Calculations with PBEsol, carried out in CP2K, provided the density of states near the Fermi level and work function of the 14 films with (111) faces given in the table.

```
crystal,crystal structure,film,DOS within 0.2 eV of the Fermi level (states/eV per atom),work function (eV)
Ta(111),bcc,7.6 Å,1.2,3.95
MgScZr6(111),–,"10 Å, Sc at the surface",1.2,4.26
Co3Pt(111),Cu3Au type,4.2 Å,1.0,4.78
Fe(111),bcc,4.9 Å,1.0,3.37
MgZr3(111),–,"10 Å, Mg at the surface",1.2,4.23
Rb2SbCl6(111),Fm-3m,5.8 Å,0.4,5.25
MgZr6Sn(111),–,"10 Å, Sn at the surface",1.3,4.37
Rh2Ru3(111),–,"11 Å, Rh at the surface",1.3,4.95
CoSi2(111),fluorite,12.3 Å,0.5,5.09
Cu2Ru3(111),–,"11 Å, Cu at the surface",0.9,5.01
Ru(111),fcc,10.9 Å,1.2,5.29
RuGe2(111),fluorite,6.8 Å,0.6,4.65
Fe3Pt(111),Cu3Au type,8.5 Å,1.2,4.76
PdRu3(111),Cu3Au type,8.7 Å,1.5,5.29
```

Within this set, the densities of states near the Fermi level and work functions show no evident correlation.